# Calculated change in volume per atom and distance to the site's neighbours across aluminium-doped crystals that contain copper

Below are calculated change in volume per atom and distance to the site's neighbours for 15 aluminium-doped crystals that contain copper. The calculations used PBEsol and ran in VASP 6.6.1.

```
crystal     crystal structure                                                                defect  change in volume (%)  mean distance to neighbours (Å)
Cu2GeO4              I4_1/amd                                            Al-doped, cell of 28 atoms                −0.748                            1.790
Ti2CuS4                spinel                                            Al-doped, cell of 28 atoms                 1.101                            2.248
Cu2HgSnS4               I-42m                                            Al-doped, cell of 32 atoms                −1.976                            2.278
Cu2ZnSnS4                 I-4                                            Al-doped, cell of 32 atoms                −1.829                            2.280
CuS                  P4_2/mmc                                            Al-doped, cell of 32 atoms                 0.857                            2.318
NiCu2                fluorite                                            Al-doped, cell of 24 atoms                 1.862                            2.408
HfZnCu2Se4                I-4                                            Al-doped, cell of 32 atoms                 0.109                            2.426
CrCuS2                    R3m                                            Al-doped, cell of 28 atoms                 0.421                            2.467
NiCu                   P4/mmm                                            Al-doped, cell of 32 atoms                 0.826                            2.507
Cu                        hcp  Al-doped, +1.5% biaxial strain in the (0001) plane, cell of 36 atoms                 0.010                            2.556
NiCuAgSn                F-43m                                            Al-doped, cell of 32 atoms                −1.407                            2.572
MgCu                CsCl type                                            Al-doped, cell of 32 atoms                −1.048                            2.584
Cu2HgSiTe4              I-42m                                            Al-doped, cell of 32 atoms                 0.409                            2.619
ZrCuSi2                P4/nmm                                            Al-doped, cell of 32 atoms                 0.549                            2.749
MgCu4Sn                 F-43m                                            Al-doped, cell of 24 atoms                −0.668                            2.902
```

The distance to the site's neighbours ranges from 1.790 Å for Al-doped Cu2GeO4 up to 2.902 Å for Al-doped MgCu4Sn. In this set, the change in volume per atom does not track the distance to the site's neighbours. The two seem unrelated. By distance to the site's neighbours, Al-doped Ti2CuS4 and Al-doped Cu2ZnSnS4 are almost twins, at 2.248 Å and 2.280 Å. By change in volume per atom they are not. It is 1.101 % for Al-doped Ti2CuS4 and −1.829 % for Al-doped Cu2ZnSnS4.